Table of band gap and ionisation energy for films with (010) faces

Calculations with LAK, carried out in VASP, yielded the band gap and ionisation energy of the 8 films with (010) faces shown in the table. The structures used had been relaxed beforehand with PBEsol.

| crystal | crystal structure | film | band gap (eV) | ionisation energy (eV) |
|---|---|---|---|---|
| SrCl2(010) | – | 13 Å, Cl at the surface | 5.596 | 7.96 |
| SnSiO4(010) | Pc | 5.3 Å | 3.466 | 8.71 |
| Zn3HgS4(010) | Cm | 3.9 Å | 2.997 | 6.44 |
| Ga2Se3(010) | Cc | 17.5 Å | 1.841 | 5.66 |
| Al2GaInP4(010) | Cm | 9.8 Å | 1.640 | 5.90 |
| Nb2O5(010) | Pmmn | 19.3 Å | 1.566 | 6.07 |
| Ta2O5(010) | Pmmn | 19.5 Å | 1.539 | 5.89 |
| AlGa2SbAs2(010) | Imm2 | 10.3 Å | 0.937 | 4.95 |

A larger band gap is in general accompanied by a higher ionisation energy. An exception is formed by Ga2Se3(010) and Nb2O5(010): Ga2Se3(010) has the larger band gap (1.841 eV against 1.566 eV), yet its ionisation energy is lower (5.66 eV against 6.07 eV). A mean band gap of 1.473 eV is found for the 3 crystals that contain gallium. The others average 3.033 eV. The largest band gap in the table is found for SrCl2(010) (5.596 eV), the smallest for AlGa2SbAs2(010) (0.937 eV).